Elastic constant C12 and Young's modulus in a set of crystals of three elements

Listed here are 9 crystals of three elements together with their elastic constant C12 and Young's modulus, each value having been calculated at the MACE-MPA-0 level in MACE.

| crystal | structure | C12 (GPa) | Young's modulus (GPa) |
|---|---|---|---|
| AlInO3 | R-3c | 233.2 | 136.60 |
| Al6CoNi | P-6m2 | 150.5 | 96.91 |
| AlNiCu2 | F-43m | 142.4 | 100.11 |
| Al2CoMo | P4/mmm | 133.8 | 179.66 |
| MgSnN2 | P-6m2 | 113.5 | 143.15 |
| LuPtBi | half-Heusler | 77.5 | 86.20 |
| AlGa4As5 | I-4 | 45.2 | 87.01 |
| Ga3InSb4 | R3m | 30.1 | 58.82 |
| KPbBr3 | cubic perovskite | 8.2 | 18.20 |

Of all the entries, Al2CoMo shows the highest Young's modulus (179.66 GPa) and KPbBr3 the lowest (18.20 GPa). As a rule, those crystals whose Young's modulus is higher also have an elastic constant C12 that is higher. Not every crystal fits. MgSnN2 has a higher Young's modulus than Al6CoNi (143.15 GPa against 96.91 GPa), but a lower elastic constant C12 (113.5 GPa against 150.5 GPa). Those 5 crystals in the table that contain aluminium average 120.06 GPa in Young's modulus, while the others average 76.59 GPa.